### Computed defect formation energy and density of states near the Fermi level of carbon vacancies

We ran PBEsol calculations in GPAW on 15 carbon vacancies, and the table shows the resulting defect formation energy and density of states near the Fermi level.

```
crystal	crystal structure	defect	defect formation energy (eV)	DOS within 0.4 eV of the Fermi level (states/eV per atom)
Si4GeSnC4	P3m1	C vacancy (site 3 of 4), cell of 29 atoms	2.66	0.161
Si5GeSnC5	P3m1	C vacancy (site 3 of 5), cell of 35 atoms	2.49	0.217
Ti3SiC2	P6_3/mmc	C vacancy, cell of 47 atoms	2.28	0.344
Nb2SnC	P6_3/mmc	C vacancy, cell of 31 atoms	2.20	0.514
MoSi3C4	P3m1	C vacancy (site 3 of 4), cell of 31 atoms	1.38	0.353
Zr3HfC4	P4/mmm	C vacancy (next to 6 Zr), cell of 31 atoms	1.27	0.214
Al8Si3C3	Cm	C vacancy (site 3 of 3), cell of 27 atoms	1.18	0.267
SiC	I4/mmm	C vacancy, +2% biaxial strain in the (001) plane, cell of 31 atoms	1.13	0.114
Hf3TiNbC5	R3m	C vacancy (site 4 of 5), cell of 29 atoms	1.11	0.247
TiTaNbC3	Imm2	C vacancy (site 2 of 3), cell of 29 atoms	0.49	0.308
Ta2VC3	I4/mmm	C vacancy (next to 2 Ta and 4 V), cell of 29 atoms	-0.20	0.425
Ga3InC3	P-6m2	C vacancy (5-fold site), cell of 27 atoms	-0.23	0.237
SnGeSiC	P6_3mc	C vacancy, cell of 31 atoms	-0.37	0.167
TiBeTeC	R3m	C vacancy, cell of 27 atoms	-2.03	0.485
Ge7C	P3m1	C vacancy, cell of 31 atoms	-2.19	0.199
```

Of all the crystals in the table, the C vacancy in Nb2SnC has the highest density of states near the Fermi level at 0.514 states/eV per atom, while the C vacancy in SiC has the lowest at 0.114 states/eV per atom. The density of states near the Fermi level does not follow the defect formation energy in any recognisable pattern across this set. Averaged over the 4 crystals that contain germanium, the density of states near the Fermi level is 0.186 states/eV per atom, compared with 0.319 states/eV per atom for the rest.